**Computed layer spacing and mean nearest-neighbour distance for sheets that contain sulfur**

Calculated values of layer spacing and mean nearest-neighbour distance for 11 sheets that contain sulfur are given below. All runs used PBE+D3(BJ) in Quantum ESPRESSO.

| crystal | form | layer spacing (Å) | mean nearest-neighbour distance (Å) |
|---|---|---|---|
| As2S3 | 2 layers | 4.7333 | 2.288 |
| GeS2 | 3 layers | 5.4212 | 2.250 |
| GeSeS | 4 layers | 5.8453 | 2.480 |
| SiSeS | 2 layers | 5.8903 | 2.373 |
| BeSiCS | parallel, S over S | 6.0587 | 1.890 |
| GaS | 3 layers | 7.7371 | 2.344 |
| Al2SeS | parallel, Se over a hollow | 8.0016 | 2.384 |
| InS | turned 180°, S over In | 8.1016 | 2.532 |
| In2SeS | parallel, S over Se | 8.9401 | 2.595 |
| Sb2S3 | 3 layers | 9.0797 | 2.708 |
| BiSbS3 | 2 layers | 9.1530 | 2.668 |

At the top of the range for mean nearest-neighbour distance stood Sb2S3 with 2.708 Å, and at the bottom stood BeSiCS with 1.890 Å. Crystals with a larger layer spacing mostly had a larger mean nearest-neighbour distance as well. Against this tendency, the mean nearest-neighbour distance of GaS (2.344 Å) was smaller than that of GeSeS (2.480 Å), even though GaS had the larger layer spacing (7.7371 Å against 5.8453 Å). The comparison of BeSiCS with As2S3 likewise gave an exception. With 6.0587 Å, BeSiCS had the larger layer spacing (4.7333 Å for As2S3), but its mean nearest-neighbour distance (1.890 Å) was smaller than that of As2S3 (2.288 Å).